### Density, elastic constant C44 and volume per atom of crystals of four elements

Calculated values of density, elastic constant C44 and volume per atom are reported here for 14 crystals of four elements. They were obtained with MACE 0.3.16 at the MACE-MPA-0 level.

| crystal | density (g/cm³) | C44 (GPa) | volume per atom (Å³) |
|---|---|---|---|
| HfCr2WN4 (P3m1) | 11.1 | 92.7 | 9.75 |
| SrSi2PbO6 (P4/mmm) | 7.2 | 200.8 | 10.35 |
| Mn3Ga2Fe3C2 (P-4m2) | 7.4 | 73.2 | 11.19 |
| Sr2HfSiO6 (Fm-3m) | 6.7 | 121.1 | 11.81 |
| CaZrNi6Si4 (P6/mmm) | 6.1 | 84.0 | 13.62 |
| Lu2YAlO6 (R32) | 6.9 | 32.6 | 13.62 |
| ZrSi5Ge2C4 (R3) | 4.2 | 47.1 | 14.05 |
| Sr2ZrPbO6 (P4/m) | 6.4 | 69.6 | 14.89 |
| Ta2Ni3Ru2Si8 (R3m) | 7.1 | 37.6 | 14.98 |
| Ta4PtSnC4 (P3m1) | 11.5 | 9.1 | 15.68 |
| MgGeAsN (P3m1) | 4.2 | 23.0 | 18.21 |
| Al3In3As4N2 (P3m1) | 4.9 | 24.2 | 21.48 |
| Ba3CaRu2S9 (P-3m1) | 4.3 | 16.4 | 24.36 |
| BaMnBiP (I4/mmm) | 6.6 | 22.8 | 27.07 |

In most cases, a crystal whose volume per atom is larger has an elastic constant C44 that is lower. A comparison of Sr2ZrPbO6 and Lu2YAlO6 runs against this tendency. Sr2ZrPbO6 has the larger volume per atom of the two (14.89 Å³ against 13.62 Å³), while its elastic constant C44 (69.6 GPa) is higher than that of Lu2YAlO6 (32.6 GPa). SrSi2PbO6 shows the highest elastic constant C44 of all entries, 200.8 GPa. At the other end of the range lies Ta4PtSnC4, with 9.1 GPa.